# Calculated values: effective hole mass and effective electron mass of crystals that contain zinc

We calculated the effective hole mass and effective electron mass of 8 crystals that contain zinc with mBJ in VASP. The table collects the results. Prior to these calculations, the structures were relaxed with r2SCAN. The column of mean atomic mass comes from the formula, not from the calculations.

```
crystal      structure  hole mass (mₑ)  mean atomic mass (u)  electron mass (mₑ)
Zn2Pb3Te4Se       C2/m           0.559                 134.2                0.28
Zn2AlAgTe4       I-42m           0.454                  97.0                0.17
MgZnSn2As4        Aem2           0.568                  78.3                0.08
Zn5Cd3O8            Pm           1.071                  49.5                0.31
Mg4ZnHgO6        P-3m1           1.815                  38.3                0.87
MgZn7O8             Cm           1.169                  38.1                0.35
ZnBeS2           I-42d           0.583                  34.6                0.44
Mg4ZnCdO6        P-3m1           1.880                  30.9                0.65
```

Crystals with a larger effective electron mass tend to have a larger effective hole mass. One exception is Zn2Pb3Te4Se, whose effective electron mass (0.28 mₑ) is larger than that of MgZnSn2As4 (0.08 mₑ) while its effective hole mass (0.559 mₑ) is smaller than that of MgZnSn2As4 (0.568 mₑ). Crystals that contain oxygen (4 in the table) average 1.484 mₑ in effective hole mass, the others 0.541 mₑ. Among these crystals, Mg4ZnCdO6 has the largest effective hole mass, at 1.880 mₑ, and Zn2AlAgTe4 the smallest effective hole mass, at 0.454 mₑ.